### Crystals of four elements, calculated net spin moment per atom, mean nearest-neighbour distance and density

The table below holds net spin moment per atom, mean nearest-neighbour distance and density for 17 crystals of four elements. All values were calculated with PBE using VASP.

| crystal | net moment per atom (μB) | mean nearest-neighbour distance (Å) | density (g/cm³) |
|---|---|---|---|
| GdAgHgPt (F-43m) | 1.780 | 3.02 | 12.9 |
| Cd3CoAgPd3 (P4mm) | 0.215 | 2.78 | 10.0 |
| Ni3Au2Pd2Pt (Fmm2) | 0.314 | 2.65 | 13.9 |
| MnNiRhGe (F-43m) | 1.041 | 2.58 | 9.1 |
| CoIrW2Mo4 (Pm) | 0.215 | 2.52 | 13.7 |
| MnFe2Ni8Pd (P4mm) | 1.195 | 2.51 | 8.8 |
| Ti6CrSiC4 (P-6m2) | 0.174 | 2.22 | 4.7 |
| Ba2LaFeO6 (Fm-3m) | 0.300 | 2.16 | 6.2 |
| RuSnPb2O6 (I4/m) | 0.203 | 2.14 | 9.0 |
| KLaRu2O6 (P4/mmm) | 0.098 | 2.12 | 6.4 |
| Ca2LaFeO6 (R-3) | 0.300 | 2.04 | 4.6 |
| Zn2Co3Ni3C2 (R-3m) | 0.029 | 2.03 | 8.0 |
| HfFe2PbO6 (R3) | 0.000 | 2.02 | 8.0 |
| MnIn2FeO6 (R3) | 0.700 | 2.00 | 6.4 |
| TmNi2B2C (I4/mmm) | 0.239 | 1.85 | 8.2 |
| LiFeP2O7 (P2_1) | 0.455 | 1.61 | 2.9 |
| InFeH2O4 (Pm) | 0.625 | 1.43 | 5.1 |

Checked mean nearest-neighbour distance against net spin moment per atom: no clear connection in these data.